Calculated values (PBE, Quantum ESPRESSO) of the band gaps for 9 crystals of space group Pm that contain arsenic follow. Before these calculations, each structure was relaxed with PBEsol. Mean atomic mass comes from the formula alone, not from the calculations.

```
crystal      band gap (eV)  mean atomic mass (u)
SbAs3                0.000                  86.6
Co4W4B2AsP           0.000                  91.6
GaInAsN              0.000                  68.4
Ga2In2SbAs3          0.000                  89.5
Al4Sb2AsP            0.418                  57.2
Al3GaSbAs2P          0.659                  56.7
Al2GaInAsP3          1.220                  50.8
Al2Ga2AsP3           1.286                  45.2
Li6AsPO8             4.763                  17.2
```

The mean band gap is 1.391 eV among the 6 crystals that contain phosphorus and 0.000 eV among the rest. Where the band gap is larger, the mean atomic mass is mostly lower.